For 8 crystals of three elements, I calculated the maximum atomic spin moments with LDA in VASP, and the results are in the table below. Unlike the other columns, the mean atomic mass is simply worked out from the formula.

```
crystal            max. spin moment of an atom (μB)  mean atomic mass (u)
CuRh2O4 (spinel)                                0.1                  47.6
V2CuO6 (P-1)                                    0.2                  29.0
CrAlFe2 (Heusler)                               0.6                  47.7
CuRhF8 (Imm2)                                   1.0                  31.8
Fe3NiP (Pm-3m)                                  1.5                  51.4
Fe5Co3B4 (Cm)                                   1.6                  41.6
MnPt6O8 (Fm-3m)                                 2.5                  90.2
Mn4Hg3Pd (Im-3m)                                3.4                 116.0
```

Mn4Hg3Pd has the largest maximum atomic spin moment in the table, at 3.4 μB, and CuRh2O4 the smallest, at 0.1 μB. Broadly speaking, a crystal with a larger maximum atomic spin moment also has a higher mean atomic mass, but the pattern is not strict. Compare CuRhF8 with CuRh2O4. The maximum atomic spin moment of CuRhF8 is larger (1.0 μB against 0.1 μB), and still its mean atomic mass of 31.8 u is lower than that of CuRh2O4, which is 47.6 u. Taking the 3 crystals that contain copper, the mean maximum atomic spin moment is 0.4 μB, against 1.9 μB for the rest.